The table lists maximum atomic spin moment and gap between filled and empty levels for 9 point defects in crystals that contain bromine, all calculated at the r2SCAN+D3(BJ) level with GPAW 26.7.0.

```
crystal    crystal structure                        defect  max. spin moment of an atom (μB)  gap between filled and empty levels (eV)
Bi2BrClO2               P4mm    Pb-doped, cell of 24 atoms                             0.189                                       0.1
TiPBr                   P3m1    Ge-doped, cell of 27 atoms                             0.107                                       0.0
BeBr2                   Ibam  Br vacancy, cell of 29 atoms                             0.073                                       2.2
BrF3                  Cmc2_1                      12.5% Te                             0.434                                       0.2
BiBr3                   C2/m    Pb-doped, cell of 32 atoms                             0.159                                       0.2
NbBr4                   C2/m                      12.5% Te                             0.397                                       0.4
NaBiAsBr                 R3m  As vacancy, cell of 27 atoms                             0.104                                       0.0
BiSBr                   Pnma    Cd-doped, cell of 24 atoms                             0.330                                       0.3
SbBr3                    R-3    Sn-doped, cell of 32 atoms                             0.239                                       0.5
```

Plotted against each other, maximum atomic spin moment and gap between filled and empty levels show no clear pattern for these crystals. Between the Br vacancy in BeBr2 (0.073 μB) and BrF3 with 12.5% Te (0.434 μB) lies the whole spread of maximum atomic spin moment in this table.